The elastic constant C12, mean nearest-neighbour distance, elastic constant C13 and elastic constant C44 of crystals of three elements

We calculated the elastic constant C12, mean nearest-neighbour distance, elastic constant C13 and elastic constant C44 of 10 crystals of three elements. The method was PET-OMAD-S, and the program was UPET. The results fill the table below.

| crystal | structure | C12 (GPa) | mean nearest-neighbour distance (Å) | C13 (GPa) | C44 (GPa) |
|---|---|---|---|---|---|
| Y3Si2Cl | P-3m1 | 35.8 | 2.823 | 37 | 44.7 |
| GePbP2 | I-42d | 63.2 | 2.468 | 38 | 12.1 |
| Sn2SeS3 | R-3m | 21.4 | 2.599 | 17 | 23.1 |
| TiCdAs2 | R3m | 61.8 | 2.475 | 0 | 6.8 |
| Al5AsP4 | I-4 | 51.3 | 2.377 | 61 | 54.1 |
| CsKS2 | P-62m | 14.3 | 2.696 | 13 | 14.3 |
| TaSi5C6 | R3 | 130.1 | 1.908 | 105 | 119.2 |
| Ba3Mo2O7 | I4/mmm | 92.3 | 2.194 | 87 | 53.3 |
| Ta2WN3 | P-6 | 245.3 | 2.068 | 192 | 193.9 |
| LuYMg6 | P4/mmm | 29.2 | 3.234 | 39 | 38.9 |

LuYMg6 has the largest mean nearest-neighbour distance in the table, at 3.234 Å. TaSi5C6 has the smallest, at 1.908 Å. Crystals with a higher elastic constant C12 mostly have a smaller mean nearest-neighbour distance. The rule is not strict, though. Y3Si2Cl and Sn2SeS3 go against the trend. The elastic constant C12 is 35.8 GPa for Y3Si2Cl and 21.4 GPa for Sn2SeS3. But the mean nearest-neighbour distance is 2.823 Å for Y3Si2Cl and 2.599 Å for Sn2SeS3, so it is larger for Y3Si2Cl. LuYMg6 and CsKS2 also go against the trend. LuYMg6 has the higher elastic constant C12, 29.2 GPa against 14.3 GPa. Yet its mean nearest-neighbour distance is larger, at 3.234 Å against 2.696 Å.